We calculated the shear modulus and transverse speed of sound for 15 crystals of four elements with GFN1-xTB in tblite. The results are given in the table. We obtained the mean atomic mass from the formula of each crystal, not from the calculations.

| crystal | structure | shear modulus (GPa) | mean atomic mass (u) | transverse speed of sound (km/s) |
|---|---|---|---|---|
| GaIn3AsN3 | Amm2 | 24.5 | 66.4 | 2.0 |
| Ga5InSbAs5 | P3m1 | 24.8 | 80.0 | 2.2 |
| Al2Ga2SbAs3 | Pm | 25.4 | 67.5 | 2.3 |
| Ga3InAsN3 | P3m1 | 30.7 | 55.1 | 2.3 |
| AlGa7As6N2 | R3 | 33.4 | 62.0 | 2.5 |
| Ga4SbAsP2 | I-42m | 31.5 | 67.2 | 2.6 |
| Al2GaIn4P7 | R3m | 28.5 | 57.1 | 2.7 |
| Al3Ga2As4P | R3m | 30.6 | 55.1 | 2.8 |
| Si3Ge3SnC | Cm | 40.7 | 54.1 | 3.0 |
| Al2Ga3As2P3 | R3m | 34.3 | 50.6 | 3.0 |
| Al2Ga2AsP3 | Amm2 | 34.0 | 45.2 | 3.2 |
| Al2GaInP4 | Pm | 33.4 | 45.3 | 3.2 |
| Si5Ge4SnC2 | Cm | 45.0 | 47.8 | 3.3 |
| ZrSi4GeN8 | Pm | 48.7 | 27.7 | 3.6 |
| HfTi3C2N2 | Pmmm | 122.0 | 46.8 | 4.0 |

- Of all entries, HfTi3C2N2 had the highest shear modulus (122.0 GPa) and GaIn3AsN3 the lowest shear modulus (24.5 GPa).
- When the crystals were compared by transverse speed of sound and by shear modulus, a higher transverse speed of sound was mostly matched by a higher shear modulus.
- For Al3Ga2As4P compared with AlGa7As6N2, the tendency was reversed. The transverse speed of sound was 2.8 km/s against 2.5 km/s, while the shear modulus was 30.6 GPa against 33.4 GPa, so Al3Ga2As4P had the higher transverse speed of sound and still the lower shear modulus.
- For the 3 entries that contain carbon, the mean shear modulus came to 69.2 GPa, whereas the other entries gave 31.6 GPa.

Whether all of these crystals can actually be made was not settled by the calculations, and some of them exist only on paper.